**Calculated maximum zone-centre phonon frequency without LO shift, volume per atom, effective electron mass and Young's modulus for crystals that contain phosphorus**

For 9 crystals that contain phosphorus, I calculated the maximum zone-centre phonon frequency without LO shift, volume per atom, effective electron mass and Young's modulus with PBEsol in the unnamed plane-wave code, and the results are in the table below.

```
crystal            max. phonon at Γ, no LO shift (cm⁻¹)  volume per atom (Å³)  electron mass (mₑ)  Young's modulus (GPa)
Al3In5As4P4 (Cm)                                  401.8                 24.65               0.066                  86.14
In5BP6 (Cm)                                       581.1                 22.44               0.079                  98.60
Ga4In3P7 (R3m)                                    376.4                 22.34               0.084                 104.66
Sr2ZnAsP (Cmc2_1)                                 259.9                 25.35               0.142                  75.93
Ga7BP8 (Pm)                                       634.2                 18.81               0.259                 144.16
Zn2GaPN4 (I-4)                                    865.0                 10.55               0.294                 266.05
Al3P2N (Cmc2_1)                                   627.8                 16.32               0.353                 145.41
Al3BAsP3 (Pmm2)                                   620.2                 18.58               0.394                 129.90
Ga3AsP2O12 (C2)                                  1154.9                 13.25               0.569                  60.34
```

Crystals with a larger effective electron mass mostly have a smaller volume per atom, though not in every case. Sr2ZnAsP doesn't follow this. Its effective electron mass is larger than that of In5BP6 (0.142 mₑ against 0.079 mₑ), yet its volume per atom, 25.35 Å³, is larger than the 22.44 Å³ of In5BP6. Another case is Al3BAsP3, which has a larger effective electron mass than Zn2GaPN4 (0.394 mₑ vs. 0.294 mₑ) and still ends up with a larger volume per atom: 18.58 Å³, compared with 10.55 Å³ for Zn2GaPN4. Taking the 3 crystals that contain indium, the mean effective electron mass is 0.076 mₑ, against 0.335 mₑ for the rest. The largest effective electron mass belongs to Ga3AsP2O12 (0.569 mₑ), while Al3In5As4P4 has the smallest (0.066 mₑ).